### Table of volume per atom and lattice parameter c for crystals of space group R-3c that contain oxygen

Listed here are 10 crystals of space group R-3c that contain oxygen and their volume per atom and lattice parameter c, each value calculated by the unnamed code with PBEsol.

| crystal | volume per atom (Å³) | c (Å) |
|---|---|---|
| Cs6Br4O | 41.44 | 17.199 |
| BaSnO3 | 14.01 | 14.279 |
| ScBiO3 | 12.92 | 13.662 |
| TiBiO3 | 11.89 | 12.665 |
| Mo2O3 | 10.31 | 16.649 |
| FeBO3 | 8.95 | 14.412 |
| Ni2O3 | 8.75 | 13.088 |
| NiCO3 | 8.74 | 14.483 |
| GaBO3 | 8.60 | 14.177 |
| AlBO3 | 7.94 | 13.738 |

Between lattice parameter c and volume per atom the table shows no evident link.